Computed formation energy, density and lattice parameter a for crystals with the rock-salt structure

The table lists 10 crystals with the rock-salt structure. For each crystal it gives the formation energy, density and lattice parameter a. All values were calculated with AM05 in SIESTA 5.4.2.

| crystal | formation energy (eV/atom) | density (g/cm³) | a (Å) |
|---|---|---|---|
| LaTe | -1.589 | 6.7 | 6.41 |
| BiSb | 0.034 | 8.6 | 6.33 |
| InTe | -0.309 | 6.8 | 6.20 |
| NaBr | -1.683 | 3.1 | 6.03 |
| CdSe | -0.489 | 7.0 | 5.65 |
| ZnTe | -0.120 | 7.1 | 5.64 |
| YP | -1.690 | 4.5 | 5.61 |
| BaO | -2.649 | 6.0 | 5.54 |
| HgS | -0.216 | 9.5 | 5.47 |
| CdO | -1.116 | 8.2 | 4.71 |

Crystals with a higher density mostly have a higher formation energy as well. This is a tendency, not a strict rule. An exception: BaO has a density of 6.0 g/cm³, above the 3.1 g/cm³ of NaBr. Its formation energy, -2.649 eV/atom, is lower than the -1.683 eV/atom of NaBr. The highest formation energy belongs to BiSb, with 0.034 eV/atom. The lowest belongs to BaO, with -2.649 eV/atom. LaTe has a density of 6.7 g/cm³, and InTe one of 6.8 g/cm³. These are nearly equal. The formation energy is -1.589 eV/atom for LaTe but -0.309 eV/atom for InTe.